Using VASP at the LDA level, we have calculated the effective electron mass, band gap and effective hole mass of 6 crystals of space group P-3m1, and the table below sets them side by side.

```
crystal,electron mass (mₑ),band gap (eV),hole mass (mₑ)
Sr2CaF6,0.518,6.9,2.9
LaLuAl2O6,0.396,3.6,1.7
LaSc2BiO6,0.517,1.4,1.5
BaCa2Sb2,0.482,1.0,0.5
Y2InN3,0.268,0.6,0.4
Sr2Bi2Se5,0.173,0.5,0.3
```

If we sort the crystals by band gap, they stand in exactly the same order as when sorted by effective hole mass, without a single exception. The band gap is largest for Sr2CaF6, where it reaches 6.9 eV, and smallest for Sr2Bi2Se5, where it comes to 0.5 eV.